For 12 crystals of three elements, the minimum direct gaps are given in the following table. The values were obtained from calculations with HSE06@PBE in GPAW 26.7.0. A different method, r2SCAN+D3(BJ), had been used to relax the crystal structures before these calculations were made. The mean atomic mass is not calculated in the same way as the other columns. It is obtained from the formula alone.

| crystal | minimum direct gap (eV) | mean atomic mass (u) |
|---|---|---|
| BiSbTe3 (Cm) | 0.6 | 142.7 |
| Bi3SbTe6 (Cm) | 0.7 | 151.4 |
| SbTeI (P2_1/c) | 1.4 | 125.4 |
| Ga3InSe4 (P2_1/m) | 1.5 | 80.0 |
| Hf2Se3S (Pm) | 1.5 | 104.3 |
| WMoSe4 (Pmmn) | 1.6 | 99.3 |
| Mo4Se7S (Cm) | 1.8 | 80.7 |
| W2SeS3 (Cm) | 2.0 | 90.5 |
| ZrPbBr6 (P312) | 3.9 | 97.2 |
| Al2Ge4O11 (P-1) | 4.2 | 30.6 |
| AlB5N6 (P-62m) | 5.3 | 13.8 |
| BeIBr (Ima2) | 5.6 | 71.9 |

The minimum direct gap ranges from 0.6 eV for BiSbTe3 to 5.6 eV for BeIBr. As a rule, crystals with a larger minimum direct gap are seen to have a lower mean atomic mass, although there are exceptions. Not all crystals follow the trend, as ZrPbBr6 and Ga3InSe4 show. The minimum direct gap is larger for ZrPbBr6 (3.9 eV versus 1.5 eV), but the mean atomic mass of ZrPbBr6, 97.2 u, is higher than that of Ga3InSe4, 80.0 u. When the mean minimum direct gap is taken separately, 0.9 eV is obtained for the 3 crystals that contain antimony and 3.0 eV for the others.